The data set covers 16 crystals that contain lead. For each of them it gives the elastic constant C12, volume per atom and elastic constant C44, calculated with PET-OMAD-S using UPET 0.3.1.

```
crystal      structure  C12 (GPa)  volume per atom (Å³)  C44 (GPa)
Si7PbC8          F-43m      129.2                  11.2     171.28
Pd3Pb       Cu3Au type      115.6                  16.5      59.22
YCu2Pb         Heusler       68.0                  18.4      35.18
Ni3Pb2O2          R-3m       62.7                  15.5      41.34
GePb4C3          P-4m2       43.5                  21.2      39.08
SnPbC2           P-4m2       39.6                  17.0      86.02
Ge4SnPb3         I-42m       37.2                  30.9      20.69
Ge4SnPb4C          R3m       36.0                  28.3      15.60
Ge7Pb3             R3m       34.7                  28.1      17.64
Ge2SnPb           P3m1       34.5                  30.1      15.74
GeSn2Pb           P3m1       31.0                  33.1      11.04
NaPb3       Cu3Au type       27.6                  28.6      17.40
BaPb3Se2S2        R-3m       27.5                  28.7      40.30
GeSnPb4           P3m1       26.7                  36.9      10.25
SnPbSeS           P3m1       21.4                  26.6      30.46
Pb4Te2SeS       P4/mmm        5.9                  30.6       9.38
```

Of all entries, GeSnPb4 has the largest volume per atom (36.9 Å³) and Si7PbC8 the smallest (11.2 Å³). A larger volume per atom usually comes with a lower elastic constant C44 in this table, with some exceptions.

For Ge4SnPb3 and Ge4SnPb4C the tendency is reversed: volume per atom 30.9 Å³ against 28.3 Å³, elastic constant C44 20.69 GPa against 15.60 GPa, so Ge4SnPb3 has the larger volume per atom but the higher elastic constant C44. For the crystals that contain germanium, 7 in number, the mean volume per atom is 29.8 Å³. The rest come to 21.5 Å³.